**Results for films with (100) faces: density of states near the Fermi level and work function**

Listed below are 12 films with (100) faces together with their density of states near the Fermi level and work function, as calculated with revPBE using VASP 6.6.1. The geometries had been optimized with PBE prior to the calculations reported here.

```
crystal          crystal structure    film  DOS within 0.2 eV of the Fermi level (states/eV per atom)  work function (eV)
Sr2LaTaAs4(100)               C2/m   7.1 Å                                                       0.56                1.88
WAs2(100)                     C2/m  16.0 Å                                                       0.59                4.50
CoPtGe2(100)                Pmn2_1   7.2 Å                                                       0.75                4.49
Cu3Sn(100)                    Pmmn   6.5 Å                                                       0.38                4.40
FeNi(100)                     C2/m  16.5 Å                                                       0.99                4.66
CoIrSiGe(100)                 P2_1  13.9 Å                                                       0.70                4.43
NiSi(100)                     Pnma  10.4 Å                                                       0.40                4.75
Pt2SiGe(100)                  Pmma   5.0 Å                                                       0.17                4.62
TiTaSiGe(100)               Pmn2_1   3.5 Å                                                       1.14                3.92
NiGe(100)                     Pnma  10.8 Å                                                       0.46                4.51
Nb2AsP(100)                   Imm2   8.5 Å                                                       0.71                4.48
ZnAuGe2(100)                Pmn2_1   6.0 Å                                                       0.35                4.26
```

Of all entries, TiTaSiGe(100) shows the highest density of states near the Fermi level and Pt2SiGe(100) the lowest, with values of 1.14 states/eV per atom and 0.17 states/eV per atom. Within this set, the work function does not follow the density of states near the Fermi level in any clear way.